**Density of states near the Fermi level and defect formation energy of point defects in crystals that contain arsenic**

All density of states near the Fermi level and defect formation energy values in the following table come from PBEsol calculations in VASP. The table covers 10 point defects in crystals that contain arsenic.

| crystal | crystal structure | defect | DOS within 0.4 eV of the Fermi level (states/eV per atom) | defect formation energy (eV) |
|---|---|---|---|---|
| ZnGeAsP | R3m | F interstitial, cell of 29 atoms | 0.14 | -1.54 |
| BeGeAsP | R3m | Be vacancy, cell of 27 atoms | 0.20 | 2.19 |
| ZnGeAs2 | R3m | As-on-Ge antisite, cell of 28 atoms | 0.21 | 0.73 |
| In4BSb3As2 | R3m | Sb vacancy (next to 4 In), cell of 29 atoms | 0.21 | 1.18 |
| Cu3AgAs4S4 | Pm | As vacancy (site 2 of 4), cell of 23 atoms | 0.23 | 1.35 |
| Ga2SbAs | R3m | As vacancy, cell of 27 atoms | 0.23 | 2.46 |
| La2Al2GaAs | Imm2 | La-on-Ga antisite, cell of 30 atoms | 0.44 | 3.26 |
| Ti2GaAs3 | P-6m2 | Ti vacancy, cell of 23 atoms | 0.52 | 2.54 |
| Ni2SbAs | P-6m2 | As interstitial, cell of 33 atoms | 0.54 | 2.94 |
| Ti4As3 | I-43d | Ti-on-As antisite, cell of 28 atoms | 0.80 | 5.11 |

Crystals with a higher defect formation energy mostly have a higher density of states near the Fermi level as well. Compare the Be vacancy in BeGeAsP with the As-on-Ge antisite in ZnGeAs2: with defect formation energy values of 2.19 eV and 0.73 eV, the defect formation energy of the Be vacancy in BeGeAsP is higher. Its density of states near the Fermi level, however, is lower, at 0.20 states/eV per atom against 0.21 states/eV per atom. A mean density of states near the Fermi level of 0.18 states/eV per atom holds for the 3 crystals that contain germanium, and one of 0.42 states/eV per atom for all others. Each defect is neutral, and its energy counts atoms as exchanged with the pure elements.